Listed below are 12 crystals that contain carbon with their volume per atom, density of states near the Fermi level and density, as obtained from BLYP calculations in VASP 6.6.1.

| crystal | volume per atom (Å³) | DOS within 0.2 eV of the Fermi level (states/eV per atom) | density (g/cm³) |
|---|---|---|---|
| ZrTa3C4 (Cmmm) | 12.036 | 0.320 | 11.764 |
| HfMoCN (R3m) | 11.625 | 0.434 | 10.729 |
| ZrHf3C4 (Cmmm) | 13.110 | 0.139 | 10.683 |
| Hf2CN (R3m) | 15.786 | 0.353 | 10.072 |
| ZrC (rock salt) | 13.522 | 0.152 | 6.339 |
| Nb2AlC (P6_3/mmc) | 15.333 | 0.444 | 6.086 |
| ZrTi3C4 (Cmmm) | 11.323 | 0.154 | 5.185 |
| Zr2AlC (P6_3/mmc) | 18.081 | 0.350 | 5.084 |
| V2AlC (P6_3/mmc) | 12.472 | 0.633 | 4.689 |
| Ti2CN (R3m) | 13.011 | 0.473 | 3.885 |
| Ti2AlC (P6_3/mmc) | 14.463 | 0.374 | 3.867 |
| SiC (Pmma) | 11.264 | 0.253 | 2.955 |

In this set, the density of states near the Fermi level shows no clear dependence on the volume per atom. Mean volume per atom: 15.087 Å³ for the 4 crystals that contain aluminium, 12.710 Å³ for the rest.